# Calculated densities of states near the Fermi level of crystals of four elements

Below are the densities of states near the Fermi level of 9 crystals of four elements. These were computed, not measured. We used WC as run in Quantum ESPRESSO 7.5. We did not relax the structures here. That had been done earlier with PBEsol. The mean atomic mass in the table followed directly from each formula.

| crystal | structure | mean atomic mass (u) | DOS within 0.2 eV of the Fermi level (states/eV per atom) |
|---|---|---|---|
| CoPt3Si2Ge2 | Pm | 105.7 | 0.294 |
| Pd2Pt2Si3Ge | Pm | 95.0 | 0.268 |
| Ba2NiMoSe6 | Fm-3m | 90.3 | 0.822 |
| Zn4CoCu2Au | Pmmm | 80.6 | 0.440 |
| CoPd3Si2Ge2 | Pm | 72.5 | 0.293 |
| La2CoPdSi4 | Amm2 | 69.4 | 0.361 |
| CoPd3Si3Ge | Pm | 66.9 | 0.289 |
| SrCaTa2O6 | I-42m | 58.6 | 0.273 |
| CoNi3Si2Ge2 | Pm | 54.6 | 0.302 |

We looked for a link between mean atomic mass and density of states near the Fermi level. The table showed none that was clear. Consider CoNi3Si2Ge2 0.302 states/eV per atom, CoPd3Si2Ge2 0.293 states/eV per atom, CoPt3Si2Ge2 0.294 states/eV per atom. Only one element changed, moving down a group. The density of states near the Fermi level rose at some steps and fell at others.

These were calculated crystals. The calculations did not show that all can be made, and some exist only on paper.